Listed below are the outward shift of the neighbours and maximum shift of a host atom of 7 phosphorus vacancies. All values were obtained from calculations with LDA in CP2K.

| crystal | crystal structure | defect | mean outward shift of neighbours (Å) | max. shift of a host atom (Å) |
|---|---|---|---|---|
| Al2Ga3InP3N3 | P31m | P vacancy (next to 1 Al and 3 Ga), cell of 35 atoms | −0.12 | 0.36 |
| Al2InPN2 | P3m1 | P vacancy, cell of 23 atoms | −0.13 | 0.22 |
| Al3BAs2P2 | P3m1 | P vacancy (next to 4 Al), cell of 31 atoms | −0.18 | 0.27 |
| In3AsPN | P3m1 | P vacancy, cell of 23 atoms | −0.29 | 0.91 |
| AlIn2SbP2 | Imm2 | P vacancy (next to 2 Al and 2 In), cell of 29 atoms | −0.30 | 0.64 |
| AsP | – | P vacancy (site 2 of 3), sheet, cell of 35 atoms | −0.49 | 1.64 |
| AlGaSbP | R3m | P vacancy, cell of 27 atoms | −0.52 | 2.18 |

- The outward shift of the neighbours ranges from −0.52 Å for the P vacancy in AlGaSbP to −0.12 Å for the P vacancy in Al2Ga3InP3N3.
- A larger outward shift of the neighbours tends to go with a smaller maximum shift of a host atom in this table.
- An exception is found in the P vacancy in Al2Ga3InP3N3 and the P vacancy in Al2InPN2: the P vacancy in Al2Ga3InP3N3 has the larger outward shift of the neighbours of the two (−0.12 Å against −0.13 Å), yet its maximum shift of a host atom is larger than that of the P vacancy in Al2InPN2 (0.36 Å against 0.22 Å).
- A mean outward shift of the neighbours of −0.18 Å is found for the 3 crystals that contain nitrogen, compared with −0.37 Å for the rest.